# Young's moduli of crystals of space group Pnma

For 13 crystals of space group Pnma I have put together the Young's moduli below. None of these numbers are measured. They come from PBEsol calculations run in VASP. The mean atomic mass column did not need any calculation, since it comes straight from the chemical formula.

<table>
<tr><th>crystal</th><th>mean atomic mass (u)</th><th>Young's modulus (GPa)</th></tr>
<tr><td>MgH2</td><td>8.8</td><td>85.6</td></tr>
<tr><td>CaH2</td><td>14.0</td><td>85.2</td></tr>
<tr><td>LiScO2</td><td>21.0</td><td>118.3</td></tr>
<tr><td>SrH2</td><td>29.9</td><td>64.4</td></tr>
<tr><td>NiSi</td><td>43.4</td><td>219.8</td></tr>
<tr><td>BaH2</td><td>46.4</td><td>42.8</td></tr>
<tr><td>ZrSi</td><td>59.7</td><td>246.1</td></tr>
<tr><td>CoAs</td><td>66.9</td><td>230.1</td></tr>
<tr><td>PdSi</td><td>67.3</td><td>178.5</td></tr>
<tr><td>Sr2Si</td><td>67.8</td><td>45.9</td></tr>
<tr><td>AgAsS</td><td>71.6</td><td>38.0</td></tr>
<tr><td>LaSi</td><td>83.5</td><td>106.5</td></tr>
<tr><td>LuPtSi</td><td>132.7</td><td>185.1</td></tr>
</table>

In this table the Young's modulus and the mean atomic mass show no clear relation to each other. Take MgH2 85.6 GPa, CaH2 85.2 GPa, SrH2 64.4 GPa, BaH2 42.8 GPa. Only one element is replaced each time, by the next one down the same group, and the Young's modulus goes down at each step. The 4 crystals that contain hydrogen have a mean Young's modulus of 69.5 GPa, the others one of 152.0 GPa.